I ran LDA calculations in CP2K for 12 crystals that contain arsenic, and the table collects their mean nearest-neighbour distance and density. I took the mean atomic mass straight from the formula, not from the calculations.

\begin{tabular}{lrrrr}
\hline
crystal & structure & mean nearest-neighbour distance (Å) & density (g/cm³) & mean atomic mass (u) \\
\hline
AlGaIn2Bi2As2 & Pmm2 & 2.5864 & 6.409 & 111.77 \\
Ga4InSbAs4 & R3m & 2.4700 & 5.542 & 81.52 \\
Ga2InAs3 & Imm2 & 2.4608 & 5.545 & 79.84 \\
Ga3In2As4P & R3m & 2.4419 & 5.361 & 76.95 \\
GaAs & R-3m & 2.4367 & 5.341 & 72.32 \\
SbAsP2 & P1 & 2.4127 & 5.049 & 64.66 \\
Al7AsP6 & R3m & 2.3550 & 2.624 & 32.12 \\
MnAs & Pnma & 2.3133 & 8.134 & 64.93 \\
Al5AsP3N & R3m & 2.2145 & 2.870 & 31.68 \\
B3Sb2As & Imm2 & 2.1192 & 6.077 & 58.48 \\
Al2In2AsN3 & Cm & 2.0105 & 5.561 & 50.07 \\
GaBAsN & P-6m2 & 1.8810 & 4.545 & 42.37 \\
\hline
\end{tabular}

Crystals with a higher mean atomic mass mostly have a larger mean nearest-neighbour distance as well, though not in every case. One exception is B3Sb2As: its mean atomic mass is higher than that of Al7AsP6 (58.48 u against 32.12 u), yet its mean nearest-neighbour distance is smaller (2.1192 Å against 2.3550 Å). Mean nearest-neighbour distance ranges from 1.8810 Å for GaBAsN up to 2.5864 Å for AlGaIn2Bi2As2.

I expect the densities here to be slightly high, since LDA usually gives volumes a little below the measured ones.